Table of lattice parameter c, bulk modulus and Young's modulus for crystals of space group P-31m

Table below has 13 crystals of space group P-31m. Columns: lattice parameter c, bulk modulus and Young's modulus. All values calculated with SevenNet-0 in SevenNet.

```
crystal     c (Å)  bulk modulus (GPa)  Young's modulus (GPa)
NiP2O6       4.57              175.69                    220
Li6TaNb2O6   6.24              171.87                    203
V6CN2        4.57              292.82                    199
Nb6CN2       5.03              255.53                    184
ThHf2O6      4.98              164.59                    168
ThZr2O6      4.97              154.49                    154
ThSn2O6      5.05              149.59                    152
PbAs2O6      5.58              104.16                    126
Nb6PC5       5.48              228.58                    113
PbSb2O6      5.48               87.26                    105
Li2SnF6      4.62               56.41                     84
Cu5Pb2O6     6.08               95.90                     31
Sn6O         5.47               67.18                     27
```

Trend: higher Young's modulus, higher bulk modulus. It holds for most rows, not all. Compare ThHf2O6 and Nb6PC5. ThHf2O6 has the higher Young's modulus, 168 GPa against 113 GPa. But its bulk modulus is lower, 164.59 GPa against 228.58 GPa.